We calculate the maximum shift of a host atom, density of states near the Fermi level and defect formation energy of 14 boron vacancies in crystals that contain boron. We use PBE and run the calculations in VASP. The table below shows the results.

| crystal | crystal structure | defect | max. shift of a host atom (Å) | DOS within 0.4 eV of the Fermi level (states/eV per atom) | defect formation energy (eV) |
|---|---|---|---|---|---|
| NiB | Cmcm | B vacancy, cell of 23 atoms | 0.10 | 0.366 | 0.15 |
| CoNiB2 | Amm2 | B vacancy (site 2 of 2), cell of 23 atoms | 0.09 | 0.517 | 0.58 |
| ZrNb3B8 | P6/mmm | B vacancy (site 1 of 2), cell of 23 atoms | 0.04 | 0.243 | 0.95 |
| YB6 | Pm-3m | B vacancy, cell of 27 atoms | 0.12 | 0.154 | 2.34 |
| LiB2C4 | Cmmm | B vacancy, cell of 27 atoms | 0.22 | 0.117 | 3.08 |
| VB2 | P6/mmm | B vacancy, cell of 23 atoms | 0.04 | 0.378 | 0.92 |
| Ru2B3 | P6_3/mmc | B vacancy (3-fold site), cell of 39 atoms | 0.07 | 0.250 | 1.14 |
| MoB2 | R-3m | B vacancy (site 1 of 2), cell of 23 atoms | 0.10 | 0.360 | 2.03 |
| Zn3BN3 | P4/mmm | B vacancy, cell of 27 atoms | 0.36 | 0.278 | 4.32 |
| TaB2 | P6/mmm | B vacancy, +0.75% biaxial strain in the (0001) plane, cell of 23 atoms | 0.03 | 0.268 | -0.27 |
| ScVB4 | Pmmm | B vacancy (site 2 of 2), cell of 23 atoms | 0.18 | 0.333 | 3.01 |
| CrWB8 | C2/m | B vacancy (site 1 of 4), cell of 29 atoms | 0.09 | 0.260 | 2.82 |
| LiGeB4 | Pmmm | B vacancy (site 1 of 2), cell of 23 atoms | 0.49 | 0.203 | 1.15 |
| NbWB4 | P-6m2 | B vacancy (site 2 of 6), cell of 47 atoms | 0.11 | 0.273 | 2.86 |

The B vacancy in LiGeB4 has the largest maximum shift of a host atom in the table, at 0.49 Å. The B vacancy in TaB2 has the smallest, at 0.03 Å. The table shows a trend. The defect formation energy is usually higher in crystals whose maximum shift of a host atom is larger. An exception is the B vacancy in LiGeB4 against the B vacancy in NbWB4. Its maximum shift of a host atom is larger (0.49 Å against 0.11 Å), yet its defect formation energy is lower (1.15 eV against 2.86 eV).

All defects here are neutral, and we take their energies for atoms exchanged with the pure elements.